**A table of density, minimum direct gap and mean nearest-neighbour distance for crystals of four elements**

The table below lists the density, minimum direct gap and mean nearest-neighbour distance of 10 crystals of four elements, calculated with PBEsol in GPAW 26.7.0.

| crystal | density (g/cm³) | minimum direct gap (eV) | mean nearest-neighbour distance (Å) |
|---|---|---|---|
| RbKAl2F8 (Cmmm) | 3.4 | 7.08 | 1.99 |
| KCNO (R3m) | 1.7 | 4.71 | 1.59 |
| K2ZnC2O6 (R-3m) | 3.3 | 2.92 | 1.63 |
| LaYV2O8 (I-4) | 5.1 | 2.85 | 1.84 |
| Ba3Hf2TiO9 (P4/mmm) | 7.7 | 2.01 | 2.20 |
| Al3Ga3As2P4 (Pmm2) | 3.7 | 1.43 | 2.39 |
| Al3In5AsP7 (Cm) | 4.2 | 1.19 | 2.45 |
| BaTi2SnO6 (P4/mmm) | 6.1 | 1.02 | 2.13 |
| AlInCu2S4 (I-4) | 4.2 | 0.77 | 2.31 |
| LaZnAgAs2 (P3m1) | 7.0 | 0.25 | 2.67 |

The minimum direct gap ranges from 0.25 eV for LaZnAgAs2 up to 7.08 eV for RbKAl2F8. Crystals with a larger minimum direct gap mostly have a smaller mean nearest-neighbour distance. K2ZnC2O6 and RbKAl2F8 break the rule: RbKAl2F8 has a larger minimum direct gap (7.08 eV against 2.92 eV) and still a larger mean nearest-neighbour distance (1.99 Å against 1.63 Å). The 3 crystals that contain potassium have a mean minimum direct gap of 4.90 eV, the others one of 1.36 eV.